# Computed bulk modulus, Young's modulus and maximum zone-centre phonon frequency without LO shift for crystals of space group Cmmm

Here we have 8 crystals of space group Cmmm. For each one, the bulk modulus, Young's modulus and maximum zone-centre phonon frequency without LO shift were calculated with PET-OMat-S in UPET.

```
crystal     bulk modulus (GPa)  Young's modulus (GPa)  max. phonon at Γ, no LO shift (cm⁻¹)
TiFe3Co2                   159                  173.3                                   288
Fe2Ni9Pt                   188                  231.8                                   271
BiSbO4                     139                  160.7                                   657
AlIn3Pt2                    91                   73.0                                   252
TiTaN                      238                  305.5                                   685
TiNi2IrSi8                 139                  158.9                                   378
NbV3O8                     216                  253.3                                   803
TiTa2NbO8                  206                  231.0                                   642
```

Put the bulk modulus next to the maximum zone-centre phonon frequency without LO shift. Where the bulk modulus is higher, the maximum zone-centre phonon frequency without LO shift is mostly higher as well. Not every pair follows this. For Fe2Ni9Pt, the bulk modulus is 188 GPa, above the 139 GPa of BiSbO4. But the maximum zone-centre phonon frequency without LO shift of Fe2Ni9Pt is 271 cm⁻¹, which is lower than the 657 cm⁻¹ of BiSbO4. Take the 3 crystals that contain oxygen as one group. Their maximum zone-centre phonon frequency without LO shift averages 701 cm⁻¹. Everything else averages 375 cm⁻¹. NbV3O8 has the highest maximum zone-centre phonon frequency without LO shift here, 803 cm⁻¹. AlIn3Pt2 has the lowest, 252 cm⁻¹.